The table below lists the mean nearest-neighbour distance and surface energy of 11 films that contain indium, all calculated with PET-OMat-S in UPET.

```
crystal           crystal structure    film  mean nearest-neighbour distance (Å)  surface energy (J/m²)
Mn2InB2(100)                   Cmmm   7.2 Å                               2.0713                  2.112
InAlN2(100)                  Pna2_1   5.7 Å                               1.8777                  1.465
GaInAsN(11-20)                  R3m   5.7 Å                               2.0999                  0.658
In2PN(11-20)                   P3m1   5.7 Å                               2.2321                  0.547
In5SbP4(100)                  I-4m2   6.4 Å                               2.6029                  0.526
AlGaIn2P4(11-20)               P3m1   4.0 Å                               2.3910                  0.484
Al2InSb3(11-20)                P3m1   6.7 Å                               2.7164                  0.462
InAs(110)               zinc blende  19.4 Å                               2.6689                  0.450
ZnIn2(101)                   I4/mcm   8.7 Å                               2.8579                  0.392
Ga4InSb5(11-20)                 R3m   4.4 Å                               2.6650                  0.345
InSb(110)               zinc blende   4.7 Å                               2.8329                  0.300
```

The mean nearest-neighbour distance and the surface energy tend to move in opposite directions in this table, although not without exception. Not every pair follows this. The surface energy of Al2InSb3(11-20) (0.462 J/m²) is higher than that of Ga4InSb5(11-20) (0.345 J/m²), even though Al2InSb3(11-20) has a larger mean nearest-neighbour distance, 2.7164 Å against 2.6650 Å. Of the crystals in the table, Mn2InB2(100) has the highest surface energy, at 2.112 J/m², and InSb(110) has the lowest, at 0.300 J/m². Mn2InB2(100) and GaInAsN(11-20) have nearly the same mean nearest-neighbour distance (2.0713 Å and 2.0999 Å), but their surface energy differs clearly: 2.112 J/m² against 0.658 J/m².